Formation energy, maximum atomic spin moment, mean nearest-neighbour distance and density of crystals that contain selenium

For 12 crystals that contain selenium I computed the formation energy, maximum atomic spin moment, mean nearest-neighbour distance and density with PBE in Quantum ESPRESSO, and the results are collected in the table below.

| crystal | formation energy (eV/atom) | max. spin moment of an atom (μB) | mean nearest-neighbour distance (Å) | density (g/cm³) |
|---|---|---|---|---|
| MgMnSeS (Pmm2) | −0.9087 | 4.16 | 2.4758 | 3.25 |
| NaCrSeS (R3m) | −0.8788 | 2.81 | 2.5789 | 3.94 |
| Cu4SeSO10 (Cm) | −0.7151 | 0.39 | 1.7123 | 4.18 |
| CrSe (zinc blende) | −0.1767 | 3.48 | 2.5149 | 4.44 |
| BaSrCrBiSe6 (F-43m) | −0.7643 | 2.45 | 2.7487 | 5.47 |
| CrSe (NiAs type) | −0.3028 | 3.48 | 2.6659 | 5.74 |
| HfTiV2Se8 (Cmm2) | −0.7884 | 1.22 | 2.4836 | 5.80 |
| MnCdSe2 (P-3m1) | −0.4076 | 4.33 | 2.7743 | 6.12 |
| MnCdSe2 (R-3m) | −0.4251 | 4.27 | 2.7591 | 6.20 |
| LaFeSe3 (cubic perovskite) | −0.8555 | 2.59 | 2.6226 | 6.31 |
| CoSe2 (Pa-3) | −0.2634 | 0.75 | 2.4099 | 7.29 |
| CoSe (NiAs type) | −0.1019 | 0.74 | 2.4540 | 7.82 |

MnCdSe2 (P-3m1) has the largest maximum atomic spin moment in the table at 4.33 μB, while Cu4SeSO10 has the smallest at 0.39 μB. As a rough rule in this table, the mean nearest-neighbour distance is larger for crystals whose maximum atomic spin moment is larger, although not every pair follows it.

The trend breaks for MgMnSeS relative to BaSrCrBiSe6, where a larger maximum atomic spin moment (4.16 μB rather than 2.45 μB) comes with a mean nearest-neighbour distance that is smaller, namely 2.4758 Å rather than 2.7487 Å. Taking only the 3 crystals that contain manganese, the average maximum atomic spin moment is 4.25 μB, compared with 1.99 μB for those that do not.